The table below lists the band gaps of 17 crystals of three elements, calculated with LDA in Quantum ESPRESSO 7.5. We did not relax the structures with the same method: that step was done with PBE+D3(BJ). The mean atomic mass is listed for reference and follows from the formula, not from any calculation.

```json
[
  {"crystal": "TiSn4S10", "structure": "P-3m1", "mean atomic mass (u)": 56.2, "band gap (eV)": 0.32},
  {"crystal": "MgZrO3", "structure": "P4mm", "mean atomic mass (u)": 32.7, "band gap (eV)": 2.30},
  {"crystal": "MoTeSe", "structure": "P6_3mc", "mean atomic mass (u)": 100.8, "band gap (eV)": 0.49},
  {"crystal": "ReMo3Se8", "structure": "Pmm2", "mean atomic mass (u)": 92.2, "band gap (eV)": 0.00},
  {"crystal": "ZrPt4Se10", "structure": "P-3m1", "mean atomic mass (u)": 110.8, "band gap (eV)": 0.00},
  {"crystal": "SnSeS", "structure": "P2_1/m", "mean atomic mass (u)": 76.6, "band gap (eV)": 0.46},
  {"crystal": "MoTeSe", "structure": "R3m", "mean atomic mass (u)": 100.8, "band gap (eV)": 0.51},
  {"crystal": "CdPb3O4", "structure": "P4mm", "mean atomic mass (u)": 99.8, "band gap (eV)": 1.30},
  {"crystal": "WMo3Te8", "structure": "Pm", "mean atomic mass (u)": 124.4, "band gap (eV)": 0.00},
  {"crystal": "HfIN", "structure": "R-3m", "mean atomic mass (u)": 106.5, "band gap (eV)": 0.85},
  {"crystal": "WMo3S8", "structure": "Imm2", "mean atomic mass (u)": 60.7, "band gap (eV)": 0.71},
  {"crystal": "TaNbO4", "structure": "Cm", "mean atomic mass (u)": 56.3, "band gap (eV)": 0.00},
  {"crystal": "TiMo3S8", "structure": "P-6m2", "mean atomic mass (u)": 49.3, "band gap (eV)": 0.00},
  {"crystal": "TaMoS4", "structure": "P-6m2", "mean atomic mass (u)": 67.5, "band gap (eV)": 0.00},
  {"crystal": "W2TeS3", "structure": "Pmc2_1", "mean atomic mass (u)": 98.6, "band gap (eV)": 0.69},
  {"crystal": "SbAsI6", "structure": "R3", "mean atomic mass (u)": 119.8, "band gap (eV)": 1.80},
  {"crystal": "TiTeS", "structure": "P-3m1", "mean atomic mass (u)": 69.2, "band gap (eV)": 0.00}
]
```

The 3 crystals that contain oxygen have a mean band gap of 1.20 eV, the others one of 0.42 eV. For these crystals, knowing the mean atomic mass tells you little about the band gap.